Listed below are 10 crystals that contain aluminium with their band gaps, calculated in GPAW with local orbitals at the LDA level. The crystal structures were relaxed beforehand with PBE+D3(BJ). The mean atomic mass is taken from the formula, not calculated.

```
crystal,mean atomic mass (u),band gap (eV)
Al4Se3S (P3m1),47.11,1.08
Al3Ga5Se8 (P3m1),66.33,0.91
AlAuH4 (Cmmm),38.00,0.00
Al2SeS (P-6m2),41.25,1.19
Al3Ga5Te8 (P3m1),90.65,0.27
LiAlBr4 (Cmmm),58.92,2.11
Al4Te2SeS (Cm),59.27,0.71
Al3Ga5S8 (P3m1),42.88,1.09
AlB3AsN3 (Pmm2),22.04,0.00
VAlTe4 (P-6m2),98.05,0.00
```

In this set, the band gap does not follow the mean atomic mass in any clear way. The series Al3Ga5S8 1.09 eV, Al3Ga5Se8 0.91 eV, Al3Ga5Te8 0.27 eV varies a single element down its group. Each step lowers the band gap. A similar mean atomic mass does not imply a similar band gap: LiAlBr4 has 58.92 u and 2.11 eV, Al4Te2SeS has 59.27 u and 0.71 eV.